## On the Poisson's ratio, transverse speed of sound, maximum zone-centre phonon frequency without LO shift and band gap of crystals of space group Amm2

The following table gives the Poisson's ratio, transverse speed of sound, maximum zone-centre phonon frequency without LO shift and band gap of 15 crystals of space group Amm2. Every value in it was calculated with PBE in the unnamed plane-wave code.

```
crystal     Poisson's ratio  transverse speed of sound (km/s)  max. phonon at Γ, no LO shift (cm⁻¹)  band gap (eV)
MgZr4ZnO10           0.3359                             3.395                                   690           4.27
MgZnSi4O10           0.2965                             4.607                                   878           3.66
Sr2HfTiO6            0.2681                             3.402                                   748           2.90
Mg2ZnCdO4            0.3659                             2.638                                   569           1.51
MgZnSn4O10           0.3204                             3.135                                   706           1.29
Al4SbAs2P            0.2543                             3.281                                   379           0.71
Al4SbAsP2            0.2571                             3.495                                   401           0.54
Sr4In2PN             0.2753                             1.843                                   333           0.00
ScNb2VB4             0.1889                             5.335                                   774           0.00
CaZrSi2              0.2150                             3.980                                   375           0.00
Ga4SbAsP2            0.2340                             2.912                                   329           0.00
VW2N3                0.2592                             3.956                                   601           0.00
In4SbAsP2            0.2807                             2.240                                   283           0.00
Ga3InSb4             0.2541                             2.154                                   199           0.00
CdCu3SeS3            0.4007                             1.708                                   291           0.00
```

At one end of the range in maximum zone-centre phonon frequency without LO shift stands MgZnSi4O10 with 878 cm⁻¹, at the other Ga3InSb4 with 199 cm⁻¹. On the whole, crystals with a higher maximum zone-centre phonon frequency without LO shift also have a higher transverse speed of sound, though the rule is not strict. Compare MgZnSn4O10 and CaZrSi2. The maximum zone-centre phonon frequency without LO shift is 706 cm⁻¹ for MgZnSn4O10 and 375 cm⁻¹ for CaZrSi2, the transverse speed of sound 3.135 km/s and 3.980 km/s. Here the crystal with the higher maximum zone-centre phonon frequency without LO shift has the lower transverse speed of sound, contrary to the trend. Consider Al4SbAsP2 401 cm⁻¹, Ga4SbAsP2 329 cm⁻¹, In4SbAsP2 283 cm⁻¹. Each step replaces an element by the next one down the same group, and each step lowers the maximum zone-centre phonon frequency without LO shift. If I average the maximum zone-centre phonon frequency without LO shift over the 5 crystals that contain oxygen, I get 718 cm⁻¹. For the rest the mean is 396 cm⁻¹. With PBE, calculated band gaps tend to come out smaller than measured ones.